The maximum atomic spin moment, formation energy and band gap on the k-point mesh below are computed values. We got them with PBE+U in VASP, for 6 crystals of four elements. Zero stands for any gap under 0.1 eV. Don't count the mean atomic mass as a result. It comes from the formula alone.

```
crystal            mean atomic mass (u)  max. spin moment of an atom (μB)  formation energy (eV/atom)  gap on the k-point mesh (eV)
Tl2CoAgF6 (C2/m)                   69.0                               2.5                       -1.98                          0.00
Gd2Mn3Cu9P7 (Pm)                   60.4                               6.9                       -0.44                          0.00
LiFe2PbF9 (C2/c)                   38.2                               4.4                       -2.75                          3.27
Li2VAgF6 (P2_1/c)                  28.7                               1.9                       -2.81                          2.30
Li4Ti5Fe3O16 (Cm)                  24.7                               4.3                       -2.80                          1.57
Li5Mn3P4O16 (Pm)                   20.7                               4.6                       -2.63                          0.00
```

Now compare the maximum atomic spin moment with the formation energy. A larger maximum atomic spin moment mostly comes with a higher formation energy. Here's an exception. The maximum atomic spin moment of LiFe2PbF9, 4.4 μB, is larger than the 2.5 μB of Tl2CoAgF6. Even so, the formation energy of LiFe2PbF9 is lower: -2.75 eV/atom, where Tl2CoAgF6 has -1.98 eV/atom.